Shown below are 9 crystals of the CdI2 type that contain platinum with their density, lattice parameter c and volume per atom. All values were calculated with MACE-MPA-0 using MACE.

| crystal | density (g/cm³) | c (Å) | volume per atom (Å³) |
|---|---|---|---|
| PtTe2 | 9.549 | 5.4499 | 26.10 |
| Co2Pt | 13.374 | 6.3296 | 12.95 |
| Pd2Pt | 14.579 | 6.8893 | 15.49 |
| PtRu2 | 15.116 | 6.7374 | 14.55 |
| Al2Pt | 8.689 | 6.1510 | 15.86 |
| Cu2Pt | 13.199 | 6.3847 | 13.51 |
| Ag2Pt | 13.495 | 7.2487 | 16.85 |
| Ni2Pt | 13.442 | 6.2744 | 12.87 |
| Fe2Pt | 12.358 | 6.4680 | 13.74 |

There is a tendency for a higher density to go with a larger lattice parameter c. Ni2Pt and Fe2Pt go against this tendency. The density of Ni2Pt is higher (13.442 g/cm³ against 12.358 g/cm³), while its lattice parameter c is smaller: 6.2744 Å against 6.4680 Å. The highest density in the table belongs to PtRu2 (15.116 g/cm³), the lowest to Al2Pt (8.689 g/cm³).